Below are density and elastic constant C12 of 12 crystals that contain mercury, calculated with PBEsol using VASP 6.6.1.

\begin{tabular}{lrr}
\hline
crystal & density (g/cm³) & C12 (GPa) \\
\hline
HgP2 (P4\_32\_12) & 6.418 & 47 \\
Cd3Hg3Se5S (P3m1) & 6.737 & 46 \\
GaAgHg2Se4 (I-42m) & 6.982 & 50 \\
MgHg2Te3 (I-4m2) & 6.542 & 24 \\
Hg5Te2Se3 (R3m) & 7.952 & 37 \\
Ga2Hg (antifluorite) & 8.646 & 51 \\
Hg3Te2S (P3m1) & 7.816 & 35 \\
HgCdSe2 (P3m1) & 6.819 & 45 \\
Hg3PbTe4 (P-43m) & 7.291 & 33 \\
Mg3HgSe2S2 (P3m1) & 4.110 & 46 \\
Hg4TeSe3 (P-43m) & 7.973 & 44 \\
HgCdTe2 (P4/mmm) & 8.703 & 52 \\
\hline
\end{tabular}

Across these crystals, knowing the density says little about the elastic constant C12.